# Comparing band gap and surface energy in films that contain selenium

The table below collects the band gap and surface energy for 8 films that contain selenium, computed with PBEsol in FLEUR.

| crystal | crystal structure | film | band gap (eV) | surface energy (J/m²) |
|---|---|---|---|---|
| ZrSiSe(101) | P4/nmm | 13.2 Å | 0.000 | 1.582 |
| YSe(001) | rock salt | 17.1 Å | 0.000 | 0.535 |
| Sn2TeSe(11-20) | R-3m | 6.5 Å | 0.000 | 0.509 |
| Cd2SeS(110) | P4/mmm | 8.3 Å | 0.000 | 0.348 |
| CdSe(110) | zinc blende | 10.8 Å | 1.216 | 0.344 |
| BaSe(001) | rock salt | 16.4 Å | 1.799 | 0.333 |
| Pb2SeS(100) | P4/nmm | 8.6 Å | 1.012 | 0.332 |
| PbSe(001) | rock salt | 12.2 Å | 0.839 | 0.235 |

Broadly, crystals with a larger band gap have a lower surface energy, though not every pair follows this. One exception is CdSe(110) against PbSe(001): CdSe(110) has the larger band gap (1.216 eV against 0.839 eV), yet its surface energy is higher, 0.344 J/m² against 0.235 J/m².